For this screening we calculated the density and volume per atom of 7 crystals of space group C2 using r2SCAN as implemented in GPAW 26.7.0, and the results are collected in the table.

| crystal | density (g/cm³) | volume per atom (Å³) |
|---|---|---|
| Cs2AlGaS4 | 3.24 | 31.404 |
| Si3Ge | 3.43 | 18.996 |
| AlIn3As2P2 | 4.74 | 25.535 |
| Cd2Cu3AgGe2Te8 | 5.97 | 29.364 |
| TiWSi2Ge2 | 8.18 | 14.653 |
| ZrWSi2Ge2 | 8.30 | 15.884 |
| HfWSi2Ge2 | 9.92 | 15.727 |

Sorting the table by volume per atom shows that the density mostly goes the other way, so a larger volume per atom tends to go with a lower density. Not every crystal fits, though. Cd2Cu3AgGe2Te8 has a volume per atom of 29.364 Å³ against 18.996 Å³ for Si3Ge, but its density, at 5.97 g/cm³, is higher than the 3.43 g/cm³ of Si3Ge. For Cd2Cu3AgGe2Te8 the volume per atom is larger than for Si3Ge, yet the density is higher. Heavier atoms explain this: 105.6 u on average for Cd2Cu3AgGe2Te8 against 39.2 u for Si3Ge. Moving down a group changes the density in a steady upward way here: TiWSi2Ge2 8.18 g/cm³, ZrWSi2Ge2 8.30 g/cm³, HfWSi2Ge2 9.92 g/cm³. At the top of the range, the density of HfWSi2Ge2 is highest, at 9.92 g/cm³. At the bottom sits Cs2AlGaS4, with 3.24 g/cm³.